Calculated minimum direct gaps for crystals that contain tellurium

This table holds minimum direct gaps for 15 crystals that contain tellurium. The values come from r2SCAN calculations in GPAW. Structure relaxation was done separately, with PBE+D3(BJ). No calculation enters the mean atomic mass, which follows from the formula.

```
crystal      structure  minimum direct gap (eV)  mean atomic mass (u)
Ga2In2TeSe3       P3m1                      0.2                    92
Bi2Te2S           R-3m                      0.3                   141
W4Te3S5             Pm                      0.5                   107
GaInTe2          P-6m2                      0.7                   110
HgTe            P3_221                      0.8                   164
Ga4TeSe3          P3m1                      0.9                    80
W3MoTe2Se6        Pmm2                      0.9                   115
WMoTe4           P-6m2                      1.1                   132
Hf3Te2SeS3        P31m                      1.1                   107
WMo3TeS7          P3m1                      1.2                    69
WTeSe            P-3m1                      1.5                   130
CrTeO6              Pm                      1.5                    34
WTeSe              R3m                      1.6                   130
WTeS             P-3m1                      1.7                   114
Al2TeSe            R3m                      1.8                    65
```

The minimum direct gap ranges from 0.2 eV for Ga2In2TeSe3 to 1.8 eV for Al2TeSe. No clear trend links minimum direct gap and mean atomic mass across these crystals. Mean minimum direct gap: 0.6 eV for the 3 crystals that contain gallium, 1.2 eV for the rest.

These results do not establish that each crystal can be made, and some of them exist only on paper.